For 8 films with (100) faces, the work function, surface energy and density of states near the Fermi level were computed at the PBEsol level in VASP and are listed here.

```json
[
  {"crystal": "ZrTaCu(100)", "crystal structure": "I4mm", "film": "7.2 Å", "work function (eV)": 3.9, "surface energy (J/m²)": 2.246, "DOS within 0.2 eV of the Fermi level (states/eV per atom)": 1.068},
  {"crystal": "HfVNiSi2(100)", "crystal structure": "I-4m2", "film": "5.6 Å", "work function (eV)": 4.3, "surface energy (J/m²)": 2.192, "DOS within 0.2 eV of the Fermi level (states/eV per atom)": 1.028},
  {"crystal": "ZrHfCu(100)", "crystal structure": "I4mm", "film": "7.9 Å", "work function (eV)": 3.7, "surface energy (J/m²)": 2.146, "DOS within 0.2 eV of the Fermi level (states/eV per atom)": 1.019},
  {"crystal": "CaFe2P2(100)", "crystal structure": "I4/mmm", "film": "7.6 Å", "work function (eV)": 4.1, "surface energy (J/m²)": 2.103, "DOS within 0.2 eV of the Fermi level (states/eV per atom)": 0.720},
  {"crystal": "Mn2PtRuP2(100)", "crystal structure": "Pmn2_1", "film": "3.6 Å", "work function (eV)": 4.6, "surface energy (J/m²)": 1.890, "DOS within 0.2 eV of the Fermi level (states/eV per atom)": 0.737},
  {"crystal": "Al3Cu4(100)", "crystal structure": "C2/m", "film": "4.2 Å", "work function (eV)": 4.5, "surface energy (J/m²)": 1.553, "DOS within 0.2 eV of the Fermi level (states/eV per atom)": 0.402},
  {"crystal": "LaAl3Cu(100)", "crystal structure": "I4mm", "film": "4.3 Å", "work function (eV)": 4.0, "surface energy (J/m²)": 1.427, "DOS within 0.2 eV of the Fermi level (states/eV per atom)": 0.706},
  {"crystal": "Hg(100)", "crystal structure": "I4/mmm", "film": "13.3 Å", "work function (eV)": 4.6, "surface energy (J/m²)": 0.355, "DOS within 0.2 eV of the Fermi level (states/eV per atom)": 0.200}
]
```

On the whole, the surface energy tended to be higher where the density of states near the Fermi level was higher. Mn2PtRuP2(100) and CaFe2P2(100) went against the tendency. The density of states near the Fermi level was higher for Mn2PtRuP2(100) (0.737 states/eV per atom) than for CaFe2P2(100) (0.720 states/eV per atom), while the surface energy of Mn2PtRuP2(100) (1.890 J/m²) was lower than that of CaFe2P2(100) (2.103 J/m²). Of the crystals in the table, ZrTaCu(100) had the highest density of states near the Fermi level (1.068 states/eV per atom) and Hg(100) the lowest density of states near the Fermi level (0.200 states/eV per atom).